### Results for crystals that contain titanium: Poisson's ratio and elastic constant C44

For 12 crystals that contain titanium, the Poisson's ratio and elastic constant C44 were calculated with PET-OMat-S using UPET 0.3.1, and the results are gathered in the following table.

```
crystal             Poisson's ratio  C44 (GPa)
LaTiBi2O6 (R3)                 0.37       24.6
BaTiCuH6 (F-43m)               0.37       32.2
Ti4NiPt3Ge4 (R3m)              0.32       55.0
Mg4TiSiO8 (P3m1)               0.30       56.4
ZrTiSi (P4/nmm)                0.31       67.4
TiCo8Mo3 (P3m1)                0.28       81.2
TiNi2W (P4/mmm)                0.34      101.6
TiNb3Al4Ru8 (R-3m)             0.29      106.9
ZrTiN2 (P4/mmm)                0.28      109.5
TiWSe2 (P-3m1)                 0.26      133.1
HfTi2C3 (P-3m1)                0.23      169.7
TiMoN2 (P312)                  0.25      212.7
```

Within this set, TiMoN2 has the highest elastic constant C44, at 212.7 GPa, whereas LaTiBi2O6 has the lowest elastic constant C44, at 24.6 GPa. Looking across the table, the elastic constant C44 is mostly lower where the Poisson's ratio is higher, even if this does not hold for every pair of crystals. TiNi2W runs against this tendency: its Poisson's ratio of 0.34 is higher than that of Mg4TiSiO8 (0.30), yet its elastic constant C44, 101.6 GPa, is higher than the 56.4 GPa found for Mg4TiSiO8.